The table lists work function, surface energy and density of states near the Fermi level for 10 films that contain gallium. All values were calculated with PBEsol in the unnamed code.

```
crystal	crystal structure	film	work function (eV)	surface energy (J/m²)	DOS within 0.2 eV of the Fermi level (states/eV per atom)
AlGa4Bi5(100)	Imm2	6.7 Å	4.4	0.4	0.2
VGaC2(11-20)	P3m1	5.1 Å	4.4	1.5	0.3
ZnGaCuIr(100)	I-4m2	9.5 Å	4.6	1.7	0.4
GaIn(110)	CsCl type	10.0 Å	3.9	0.4	0.5
YGaPt2(11-20)	P6_3/mmc	10.8 Å	4.0	1.5	0.5
GaPt(110)	P2_13	3.5 Å	4.7	1.4	0.5
ThGaSi(100)	I-4m2	6.2 Å	3.8	1.4	0.6
HfTiGa2As2(100)	C2	6.7 Å	4.3	1.4	0.7
Sc4GaPt3(11-20)	R-3m	4.6 Å	3.6	1.3	0.8
Zr2Ga(101)	I4/mcm	10.5 Å	3.7	1.9	1.0
```

GaPt(110) has the largest work function, at 4.7 eV. Sc4GaPt3(11-20) has the smallest, at 3.6 eV. Sort the crystals by work function. The density of states near the Fermi level then mostly falls along the list. So a larger work function tends to go with a lower density of states near the Fermi level. The tendency does not hold for GaPt(110) and AlGa4Bi5(100). The work function is 4.7 eV for GaPt(110) and 4.4 eV for AlGa4Bi5(100). The density of states near the Fermi level is 0.5 states/eV per atom for GaPt(110) and 0.2 states/eV per atom for AlGa4Bi5(100), so higher for GaPt(110).